A computational survey of distance to the site's neighbours and change in volume per atom in point defects in crystals that contain indium

The table below summarises the distance to the site's neighbours and change in volume per atom of 8 point defects in crystals that contain indium. All values were obtained from PBE+D3(BJ) calculations performed in GPAW.

```
crystal      crystal structure                      defect  mean distance to neighbours (Å)  change in volume (%)
InSbTe2Se                  R3m                      25% Bi                           2.9697                 1.180
Ga3InTe2Se2               P3m1  Ge-doped, cell of 32 atoms                           2.5868                 0.322
In2SeS                   P-6m2  Ge-doped, cell of 32 atoms                           2.5954                -0.469
InS                   P6_3/mmc  Cd-doped, cell of 32 atoms                           2.5860                -0.545
GaIn3Se4                  P3m1                    16.7% Ge                           2.5235                -0.652
GaInSe2                  P-6m2                      25% Pb                           2.9515                -0.991
Ga2In2TeSe3               P3m1                    16.7% Cl                           2.8280                -1.359
VInP2I2                  P-6m2  Cl-doped, cell of 24 atoms                           2.8041                -1.729
```

For the crystals listed, knowledge of the change in volume per atom gives little indication of the distance to the site's neighbours. The mean change in volume per atom is 0.048 % for the 3 crystals that contain tellurium and -0.877 % for all others. The largest change in volume per atom in the table belongs to InSbTe2Se with 25% Bi (1.180 %), and the smallest to Cl-doped VInP2I2 (-1.729 %).